## Calculated layer spacing and mean nearest-neighbour distance for sheets that contain tellurium

The layer spacing and mean nearest-neighbour distance of 7 sheets that contain tellurium, calculated at the r2SCAN+rVV10 level with the unnamed code, are listed in the table.

| crystal | form | layer spacing (Å) | mean nearest-neighbour distance (Å) |
|---|---|---|---|
| Sb4Te4SeS | 2 layers | 10.2536 | 2.800 |
| SnPbTeSe2 | 2 layers | 10.1461 | 2.840 |
| MoTe2 | 2 layers | 7.0986 | 2.720 |
| Mo2Te3S | 3 layers | 7.0326 | 2.563 |
| CrSiTe3 | 2 layers | 6.9916 | 2.522 |
| MoTe4Br | 2 layers | 6.6714 | 2.755 |
| SnTe | 3 layers | 6.1418 | 2.921 |

With 2.921 Å, the mean nearest-neighbour distance of SnTe is the largest in the set. The smallest mean nearest-neighbour distance, 2.522 Å, is calculated for CrSiTe3. For the crystals considered here, layer spacing and mean nearest-neighbour distance vary largely independently of each other.